# Minimum direct gap and effective electron mass in a set of crystals that contain tellurium

Calculations with r2SCAN in GPAW 26.7.0 provide the minimum direct gap and effective electron mass of 11 crystals that contain tellurium, which are given in the table below.

```json
[
  {"crystal": "Ge8Te5Se3", "structure": "Cm", "minimum direct gap (eV)": 0.537, "electron mass (mₑ)": 0.30},
  {"crystal": "Na2Cu2TeSe", "structure": "P4mm", "minimum direct gap (eV)": 0.724, "electron mass (mₑ)": 0.13},
  {"crystal": "Zn4CdTe4Se", "structure": "R3m", "minimum direct gap (eV)": 0.819, "electron mass (mₑ)": 0.13},
  {"crystal": "Cd4Te2SeS", "structure": "P-42m", "minimum direct gap (eV)": 0.911, "electron mass (mₑ)": 0.10},
  {"crystal": "GaInCdTe4", "structure": "P222", "minimum direct gap (eV)": 1.007, "electron mass (mₑ)": 0.14},
  {"crystal": "Lu2Te3", "structure": "R-3c", "minimum direct gap (eV)": 1.697, "electron mass (mₑ)": 0.50},
  {"crystal": "WTeO6", "structure": "Cmmm", "minimum direct gap (eV)": 1.706, "electron mass (mₑ)": 0.38},
  {"crystal": "Mg2TeS", "structure": "P4/mmm", "minimum direct gap (eV)": 1.867, "electron mass (mₑ)": 0.28},
  {"crystal": "Mg2PbTe2Se", "structure": "Imm2", "minimum direct gap (eV)": 1.926, "electron mass (mₑ)": 0.57},
  {"crystal": "BaSrMgTeO6", "structure": "F-43m", "minimum direct gap (eV)": 3.254, "electron mass (mₑ)": 0.38},
  {"crystal": "Sr2MgTeO6", "structure": "Fm-3m", "minimum direct gap (eV)": 3.578, "electron mass (mₑ)": 0.40}
]
```

The effective electron mass ranges from 0.10 mₑ for Cd4Te2SeS to 0.57 mₑ for Mg2PbTe2Se. In general, a larger minimum direct gap goes together with a larger effective electron mass.

Not every pair follows this pattern. For Cd4Te2SeS the minimum direct gap is 0.911 eV and for Ge8Te5Se3 it is 0.537 eV, so Cd4Te2SeS has the larger minimum direct gap, yet the effective electron mass of Cd4Te2SeS, 0.10 mₑ, is smaller than the 0.30 mₑ of Ge8Te5Se3. Separating the 3 crystals that contain cadmium from the others gives mean effective electron masses of 0.12 mₑ and 0.37 mₑ, respectively. Whether all of these crystals can actually be made is not shown by calculations of this kind, and some of them exist only on paper.